## Table of density and Debye temperature for crystals that contain selenium

Calculations with SevenNet-l3i5+D3(BJ) in SevenNet 0.13.0 supplied the density and Debye temperature of the 10 crystals that contain selenium shown in the table. The column for mean atomic mass reflects only the formula of each crystal, not any calculated property.

| crystal | structure | density (g/cm³) | elastic Debye temperature (K) | mean atomic mass (u) |
|---|---|---|---|---|
| Li2Ga2SeS3 | C2 | 3.4 | 289.17 | 41.06 |
| Mg7ZnTeSeS6 | Cm | 2.8 | 280.60 | 39.65 |
| Zn8TeSeS6 | Cm | 4.6 | 277.60 | 57.62 |
| ZnCu2SnSeS3 | C2 | 5.0 | 250.48 | 60.79 |
| HfTi3Se8 | P1 | 6.5 | 249.55 | 79.49 |
| Cs2CdSeSO6 | R3m | 4.8 | 231.89 | 53.20 |
| Hf3TiSe8 | P1 | 7.8 | 224.45 | 101.26 |
| MgHgSe2 | P6_3mc | 5.7 | 168.04 | 95.71 |
| CdSe | wurtzite | 5.5 | 160.45 | 95.69 |
| InCdAgSe3 | Cm | 5.6 | 155.53 | 95.34 |

- Crystals with a higher mean atomic mass generally have a lower Debye temperature.
- One departure from the trend concerns Hf3TiSe8 and InCdAgSe3. The mean atomic mass is 101.26 u for Hf3TiSe8 and 95.34 u for InCdAgSe3, while the Debye temperature is 224.45 K and 155.53 K respectively, so the Debye temperature of Hf3TiSe8 is higher.
- The Debye temperature is highest for Li2Ga2SeS3, with 289.17 K, and lowest for InCdAgSe3, with 155.53 K.

These calculations do not show whether every crystal listed can actually be made. Some are known only on paper.